The table lists the formation energy, elastic constant C11, lattice parameter a and Debye temperature of 13 crystals of space group P3m1 that contain arsenic, calculated at the PBEsol level with the unnamed plane-wave code.

```
crystal,formation energy (eV/atom),C11 (GPa),a (Å),elastic Debye temperature (K)
Al5GaAs3N3,-0.5160,156.1,3.5382,437.5
AlGa2AsP2,-0.4213,152.4,3.9032,412.7
Al6SbAs4P,-0.3751,123.9,4.0326,368.3
Al6Sb2AsP3,-0.3368,126.2,4.0469,385.4
Al3SbAsP,-0.3232,122.3,4.0720,367.9
Ga6Sb2AsP3,-0.2319,126.7,4.0324,331.2
Ga3SbAsP,-0.2265,121.0,4.0571,317.2
AlGaSbAs,-0.2114,106.1,4.1632,295.0
GaIn3As4,-0.1918,95.7,4.2209,248.0
In3SbAsP,-0.1210,89.2,4.3531,229.4
Ga2InAsN2,-0.0639,170.4,3.5457,359.5
GaB3As4,0.0634,210.1,3.4876,502.7
B3SbAsP,0.0717,293.5,3.4268,644.1
```

Of all entries, B3SbAsP shows the highest Debye temperature, 644.1 K, whereas the Debye temperature of In3SbAsP, 229.4 K, is the lowest. The lattice parameter a generally runs counter to the Debye temperature, being smaller in crystals whose Debye temperature is higher. One departure from the trend concerns Al6Sb2AsP3 and Ga2InAsN2: the Debye temperature of Al6Sb2AsP3 is higher (385.4 K versus 359.5 K), yet its lattice parameter a (4.0469 Å) is larger than that of Ga2InAsN2 (3.5457 Å). The series B3SbAsP 644.1 K, Al3SbAsP 367.9 K, Ga3SbAsP 317.2 K, In3SbAsP 229.4 K, which differs only in one element taken from successive periods of the same group, shows a steady decrease in Debye temperature.